## Calculated defect formation energy, gap between filled and empty levels and maximum shift of a host atom for point defects in crystals that contain antimony

The table below lists the defect formation energy, gap between filled and empty levels and maximum shift of a host atom of 6 point defects in crystals that contain antimony, as calculated with r2SCAN+D3(BJ) in the unnamed plane-wave code.

```
crystal       crystal structure                                      defect  defect formation energy (eV)  gap between filled and empty levels (eV)  max. shift of a host atom (Å)
Mg3Sb2                    P-3m1           Li interstitial, cell of 46 atoms                         0.097                                     0.000                           0.12
BaCaAu2Sb2                P-3m1                Au vacancy, cell of 23 atoms                         0.756                                     0.000                           0.15
BiSb5Te9                     Cm  Sb vacancy (site 5 of 5), cell of 29 atoms                         1.735                                     0.000                           0.32
Sb6Te4Se4S                   Cm            S interstitial, cell of 31 atoms                         0.974                                     0.381                           0.87
Bi3SbTe6                    R3m           Te interstitial, cell of 31 atoms                         1.671                                     0.495                           1.12
Bi3Sb3Te5Se4                 Cm           Se interstitial, cell of 31 atoms                         0.733                                     0.430                           1.24
```

As the maximum shift of a host atom increases, the gap between filled and empty levels mostly increases too. Not every pair follows this pattern. For the Se interstitial in Bi3Sb3Te5Se4 the maximum shift of a host atom is 1.24 Å and for the Te interstitial in Bi3SbTe6 it is 1.12 Å, so the Se interstitial in Bi3Sb3Te5Se4 has the larger maximum shift of a host atom, yet the gap between filled and empty levels of the Se interstitial in Bi3Sb3Te5Se4, 0.430 eV, is smaller than the 0.495 eV of the Te interstitial in Bi3SbTe6. Here the defects are neutral, and the energies are for atoms exchanged with the pure elements.